Calculated band gap and ionisation energy of films that contain magnesium

The band gap and ionisation energy in this table were calculated for 9 films that contain magnesium with r2SCAN+D3(BJ). The calculations were run in VASP. The crystal structures had been relaxed with PBEsol before these calculations.

```
crystal,crystal structure,film,band gap (eV),ionisation energy (eV)
MgSiO3(100),–,"12 Å, O at the surface",5.32,8.079
MgSe(10-10),wurtzite,18.3 Å,3.20,6.506
Mg2Si2SO5(100),–,"12 Å, S at the surface",3.08,6.129
MgZnO2(100),Pmn2_1,9.8 Å,2.62,5.941
YbMg2Sb2(0001),P-3m1,14.8 Å,1.45,3.929
MgS(110),rock salt,5.5 Å,1.31,4.864
Mg3Te2S(11-20),P-3m1,10.0 Å,1.02,4.851
Li2MgPb(0001),P6_3/mmc,4.3 Å,0.56,2.805
MgSnN2(11-20),R3m,5.1 Å,0.33,5.098
```

In general, the band gap tends to be larger where the ionisation energy is higher, though not in every case. Not every pair follows the pattern. For MgSnN2(11-20) and YbMg2Sb2(0001), the ionisation energies are 5.098 eV and 3.929 eV, so MgSnN2(11-20) has the higher ionisation energy, yet the band gaps are 0.33 eV and 1.45 eV, and the band gap of MgSnN2(11-20) is the smaller one. For the 3 crystals in the table that contain oxygen, the mean ionisation energy comes to 6.716 eV. The remaining crystals have a mean of 4.675 eV.